## Volume per atom and Fermi velocity for crystals of three elements

I calculated the volume per atom and Fermi velocity of 8 crystals of three elements with PBEsol, using VASP, and put the results in the table below.

```
crystal     structure  volume per atom (Å³)  mean Fermi velocity (×10⁵ m/s)
TiNiCu2         F-43m                 12.13                            3.23
Ti2SiO           Cmmm                 13.52                            3.49
InNi2Ge       Heusler                 13.76                            6.10
GaCuTe2          R-3m                 21.86                            7.45
NaPrS2           R-3m                 23.46                            0.47
HoAuSn   half-Heusler                 24.72                            0.94
BaInPt          P-6m2                 28.82                            4.49
MgSiSb2          P3m1                 30.39                            3.58
```

The volume per atom ranges from 12.13 Å³ for TiNiCu2 up to 30.39 Å³ for MgSiSb2. In this set, the Fermi velocity and the volume per atom don't seem to be connected in any obvious way.